Computed values of band gap, formation energy and volume per atom for crystals that contain calcium

Calculated values of the band gap, formation energy and volume per atom are given below for 19 crystals that contain calcium. They were obtained with PBEsol, using Quantum ESPRESSO. It should be borne in mind that the mean atomic mass is determined by the chemical formula alone and was not calculated.

| crystal | structure | band gap (eV) | formation energy (eV/atom) | volume per atom (Å³) | mean atomic mass (u) |
|---|---|---|---|---|---|
| CaLaTiAlO6 | F-43m | 2.91 | -3.31 | 10.99 | 34.98 |
| CaTiO3 | R3m | 2.36 | -3.21 | 11.49 | 27.19 |
| CaTi2PbO6 | P4/mmm | 1.92 | -2.80 | 11.69 | 43.90 |
| CaScTlN2 | R3m | 1.82 | -0.93 | 15.58 | 63.49 |
| CaZrHg2S4 | Pc | 0.95 | -1.05 | 23.20 | 82.59 |
| NaCaNbBiO6 | F-43m | 0.00 | -2.03 | 14.08 | 46.09 |
| SrCaRu2O6 | Amm2 | 0.00 | -1.88 | 11.34 | 42.58 |
| Ca3Y3Sn2 | Pmmm | 0.00 | -0.42 | 28.35 | 78.05 |
| Ca2Ir2O5 | P4/mmm | 0.00 | -1.43 | 12.92 | 60.51 |
| CaBi3 | Cu3Au type | 0.00 | -0.43 | 29.70 | 166.75 |
| CaTl3 | Cu3Au type | 0.00 | -0.28 | 26.84 | 163.30 |
| CaNb2PbO6 | P4mm | 0.00 | -2.46 | 13.00 | 52.91 |
| SrCaScReO6 | F-43m | 0.00 | -2.72 | 12.48 | 45.49 |
| CaNiH3 | cubic perovskite | 0.00 | -0.56 | 8.42 | 20.36 |
| Ca3PbO | Pm-3m | 0.00 | -1.64 | 22.10 | 68.69 |
| Ca3SiO | Imma | 0.00 | -1.55 | 20.24 | 32.86 |
| Ca2MgPN | P4/mmm | 0.00 | -1.01 | 18.27 | 29.89 |
| CaNi2P2 | I4/mmm | 0.00 | -0.93 | 13.81 | 43.88 |
| CaSi2 | CdI2 type | 0.00 | -0.41 | 20.77 | 32.08 |

Of all entries, the volume per atom of CaBi3 is the largest, with 29.70 Å³. The volume per atom of CaNiH3 is the smallest, with 8.42 Å³. The volume per atom and the mean atomic mass are broadly related in the same sense, a larger volume per atom usually going with a higher mean atomic mass. Comparison of CaSi2 with Ca2Ir2O5 shows a departure from this pattern. The volume per atom of CaSi2 is larger (20.77 Å³ compared with 12.92 Å³), whereas its mean atomic mass is lower (32.08 u compared with 60.51 u). Another deviation is observed for Ca2MgPN and CaTi2PbO6. Of the two, the larger volume per atom belongs to Ca2MgPN, at 18.27 Å³ against 11.69 Å³, whereas the mean atomic mass of Ca2MgPN is lower, at 29.89 u against 43.90 u. The 3 crystals that contain titanium have a mean volume per atom of 11.39 Å³, while the mean for the remaining crystals is 18.19 Å³.